# Crystals that contain oxygen and their volume per atom and density

The table holds calculated volume per atom and density. It covers 14 crystals that contain oxygen. The calculations used PBE in VASP. The mass column needs no calculation. The formula fixes it.

| crystal | volume per atom (Å³) | density (g/cm³) | mean atomic mass (u) |
|---|---|---|---|
| Be3CdO4 (P-62c) | 10.0 | 4.24 | 25.43 |
| SbTe2O (P6/mmm) | 27.3 | 5.97 | 98.24 |
| MgO5 (P4/mmm) | 10.2 | 2.83 | 17.38 |
| Bi2TeO3 (P6/mmm) | 18.5 | 8.89 | 98.93 |
| Be2Cd2O (I4/mmm) | 22.1 | 3.90 | 51.77 |
| Hf5PbO2 (Cmmm) | 25.4 | 9.24 | 141.46 |
| Zn4BeO (P4/mmm) | 13.9 | 5.69 | 47.76 |
| Cd4SbO (I4/mmm) | 28.4 | 5.73 | 97.90 |
| S3N2O (P6/mmm) | 12.7 | 3.06 | 23.37 |
| MgZn4O (C2/m) | 19.7 | 4.24 | 50.30 |
| Al3BiO (P6/mmm) | 22.6 | 4.49 | 61.19 |
| SiO2 (P2_12_12_1) | 15.5 | 2.14 | 20.03 |
| Dy2Be3O (P-62m) | 15.5 | 6.56 | 61.34 |
| NiO (R-3m) | 9.1 | 6.84 | 37.35 |

- In most cases a higher density goes with a higher mean atomic mass. This is a tendency, not a law.
- An exception: NiO has a higher density than Al3BiO (6.84 g/cm³ against 4.49 g/cm³). Its mean atomic mass is lower all the same (37.35 u against 61.19 u).
- Why is Al3BiO less dense than NiO despite its heavier atoms? The volume per atom of Al3BiO is 22.6 Å³. For NiO it is 9.1 Å³. Density equals mean atomic mass divided by volume per atom, and the volume difference outweighs the mass difference.
- The tendency also fails for Zn4BeO compared with Be2Cd2O. Zn4BeO has the higher density (5.69 g/cm³ against 3.90 g/cm³). Its mean atomic mass is nevertheless lower (47.76 u against 51.77 u).
- For Be2Cd2O the mean atomic mass is higher than for Zn4BeO. The density of Be2Cd2O is nonetheless lower. This follows from the volumes per atom, 22.1 Å³ for Be2Cd2O and 13.9 Å³ for Zn4BeO.
- Zn4BeO and Cd4SbO have nearly the same density: 5.69 g/cm³ and 5.73 g/cm³. Their mean atomic mass differs clearly: 47.76 u and 97.90 u.
- The density ranges from 2.14 g/cm³ for SiO2 to 9.24 g/cm³ for Hf5PbO2.

With PBE, volumes usually come out slightly above measured values. Densities come out slightly below.